This table gives calculated volume per atom and formation energy of 7 crystals of space group Pmm2. The calculations were done with PBEsol in Quantum ESPRESSO 7.5. The mean atomic mass is not a calculated result. It follows from the chemical formula.

```
crystal     volume per atom (Å³)  mean atomic mass (u)  formation energy (eV/atom)
BaSrHf2O6                 14.123                    68                       -3.47
Sr2ZrNbO6                 13.534                    46                       -3.13
Y2HSe2I                   23.251                    77                       -1.56
MgCdTeSe                  30.348                    86                       -0.72
MgPbTeSe                  29.034                   110                       -0.65
ZrTiTa2Si4                15.612                    77                       -0.46
In6As4PN                  25.138                    86                       -0.10
```

MgCdTeSe has the largest volume per atom in the table (30.348 Å³), and Sr2ZrNbO6 has the smallest volume per atom (13.534 Å³). Most crystals with a larger volume per atom also have a higher mean atomic mass, with some exceptions. The trend does not always hold. MgCdTeSe has a larger volume per atom than MgPbTeSe (30.348 Å³ against 29.034 Å³), yet its mean atomic mass is lower: 86 u compared with 110 u. Crystals that contain selenium, 3 in number, average 27.544 Å³ in volume per atom, compared with 17.102 Å³ for the rest.